Calculated mean nearest-neighbour distance and minimum direct gap for crystals that contain niobium

Here are mean nearest-neighbour distance and minimum direct gap for 13 crystals that contain niobium. Every value was calculated with PBE, using VASP.

<table>
<tr><th>crystal</th><th>structure</th><th>mean nearest-neighbour distance (Å)</th><th>minimum direct gap (eV)</th></tr>
<tr><td>LuNbPb2O6</td><td>P4/mmm</td><td>2.20</td><td>0.62</td></tr>
<tr><td>LuNbN2F2</td><td>P-4m2</td><td>2.07</td><td>1.90</td></tr>
<tr><td>NaNbO3</td><td>P4/mbm</td><td>2.10</td><td>1.92</td></tr>
<tr><td>Na3TaNb2O9</td><td>P-3m1</td><td>2.15</td><td>2.02</td></tr>
<tr><td>RbNbO3</td><td>P4mm</td><td>2.10</td><td>2.61</td></tr>
<tr><td>K2NaNb3O9</td><td>P3m1</td><td>2.06</td><td>2.62</td></tr>
<tr><td>LuNbO4</td><td>Pmc2_1</td><td>2.04</td><td>2.93</td></tr>
<tr><td>Lu3NbO7</td><td>Cmcm</td><td>2.07</td><td>2.94</td></tr>
<tr><td>LaNbGe2O6</td><td>Amm2</td><td>1.94</td><td>3.10</td></tr>
<tr><td>ScNbO4</td><td>Pmc2_1</td><td>2.01</td><td>3.30</td></tr>
<tr><td>LuNb2AlO8</td><td>Cm</td><td>1.92</td><td>3.39</td></tr>
<tr><td>Li16Nb2N8O</td><td>R-3</td><td>2.01</td><td>3.54</td></tr>
<tr><td>KNaNb2O6</td><td>R3</td><td>2.03</td><td>4.02</td></tr>
</table>

Of all entries, KNaNb2O6 shows the largest minimum direct gap, 4.02 eV, and LuNbPb2O6 the smallest, 0.62 eV. There is a tendency for mean nearest-neighbour distance and minimum direct gap to move in opposite directions: where the mean nearest-neighbour distance is larger, the minimum direct gap is usually smaller. An exception shows up with KNaNb2O6, whose mean nearest-neighbour distance of 2.03 Å is larger than that of LaNbGe2O6 (1.94 Å). Its minimum direct gap, 4.02 eV, is nonetheless larger than the 3.10 eV of LaNbGe2O6. Keep in mind that some of these crystals exist only on paper, and calculations of this kind cannot tell whether each one can be made.